# A table of formation energy and density for crystals that contain rhodium

Here we have 11 crystals that contain rhodium. For each one the table gives the formation energy and density. These are calculated values, from PBE runs in Quantum ESPRESSO.

| crystal | formation energy (eV/atom) | density (g/cm³) |
|---|---|---|
| LaRhGe3 (I4mm) | −0.7635 | 7.6 |
| NiPdRh4S8 (F-43m) | −0.4471 | 5.8 |
| Nb3Rh (Pm-3n) | −0.2884 | 9.2 |
| Co2NiRh (P3m1) | 0.0434 | 9.7 |
| CdRh2Pb3 (Fmm2) | −0.0838 | 11.8 |
| LiAl2Rh (Heusler) | −0.7085 | 5.0 |
| Al4RhIr3 (Im-3m) | −0.9620 | 12.0 |
| Al3Rh (Cu3Au type) | −0.4930 | 5.2 |
| NbRh3 (Cu3Au type) | −0.5347 | 11.3 |
| Al2Rh (P4/mmm) | −0.6940 | 5.1 |
| LaRhSi3 (I4mm) | −0.8381 | 6.0 |

Which crystal has the highest density? It is Al4RhIr3, at 12.0 g/cm³. The lowest belongs to LiAl2Rh, at 5.0 g/cm³. Now compare formation energy and density. In this table there is no clear relation between them.